## Computed band gap and surface energy of films with (11-20) faces

The following data cover 17 films with (11-20) faces. For each, the table gives the band gap and surface energy, calculated with PBEsol in GPAW.

| crystal | crystal structure | film | band gap (eV) | surface energy (J/m²) |
|---|---|---|---|---|
| CdHgS2(11-20) | P3m1 | 4.1 Å | 1.9 | 0.3 |
| In2SbAs(11-20) | R3m | 4.5 Å | 1.3 | 0.4 |
| Ga5Sb3As2(11-20) | R3m | 4.2 Å | 1.1 | 0.5 |
| Al2PN(11-20) | R3m | 8.6 Å | 0.6 | 0.5 |
| AlGaInAs3(11-20) | P3m1 | 8.2 Å | 1.0 | 0.6 |
| SrZnCdAs2(11-20) | P3m1 | 6.5 Å | 0.4 | 0.7 |
| AlIn2P3(11-20) | P3m1 | 8.1 Å | 1.4 | 0.8 |
| Ga2AsP(11-20) | R3m | 8.0 Å | 0.9 | 0.8 |
| LaCuO2(11-20) | R-3m | 5.7 Å | 1.7 | 0.8 |
| CuAuSn2(11-20) | P-6m2 | 8.5 Å | 0.0 | 0.9 |
| AuPdSn2(11-20) | P-3m1 | 8.3 Å | 0.0 | 1.0 |
| LaHg2(11-20) | P6/mmm | 7.5 Å | 0.0 | 1.0 |
| Y3Si2I(11-20) | P-3m1 | 4.1 Å | 0.4 | 1.1 |
| YSc2(11-20) | R-3m | 6.7 Å | 0.0 | 1.2 |
| NiSi2(11-20) | P-3m1 | 5.7 Å | 0.0 | 1.2 |
| WN(11-20) | wurtzite | 5.8 Å | 0.0 | 1.9 |
| NbVC(11-20) | P3m1 | 6.0 Å | 0.0 | 3.5 |

Of the crystals listed, NbVC(11-20) has the highest surface energy, at 3.5 J/m², and CdHgS2(11-20) has the lowest surface energy, at 0.3 J/m². The surface energy and the band gap tend to run in opposite directions here. Where the surface energy is higher, the band gap is mostly smaller. AlIn2P3(11-20) and Al2PN(11-20) show an exception. The surface energy is higher for AlIn2P3(11-20) (0.8 J/m², against 0.5 J/m² for Al2PN(11-20)), yet the band gap of AlIn2P3(11-20) is larger: 1.4 eV against 0.6 eV.